# Minimum direct gaps for a set of crystals of four elements

For 8 crystals of four elements we calculated the minimum direct gaps with LDA, using GPAW 26.7.0, and collected the results in the table below. All crystal structures were first relaxed with r2SCAN, and the calculations were then done on those structures. Unlike the other columns, the mean atomic mass does not come from the calculations but from the formula of each crystal.

```
crystal              mean atomic mass (u)  minimum direct gap (eV)
ZrSi3Ge2N8 (C2)                     30.91                      1.9
BaSr2Sn3O9 (P4/mmm)                 54.18                      1.8
SrCaSn2O6 (P4/mmm)                  46.11                      2.4
AlB3P2N2 (Cm)                       18.67                      0.9
LaScAl2O6 (P4/mmm)                  33.38                      2.5
LaTiNO2 (Pmma)                      46.56                      0.7
Zn2AlGa3O8 (R-3m)                   35.35                      2.9
Li2WSnO6 (R3)                       41.24                      3.0
```

We see no clear connection between the minimum direct gap and the mean atomic mass of these crystals.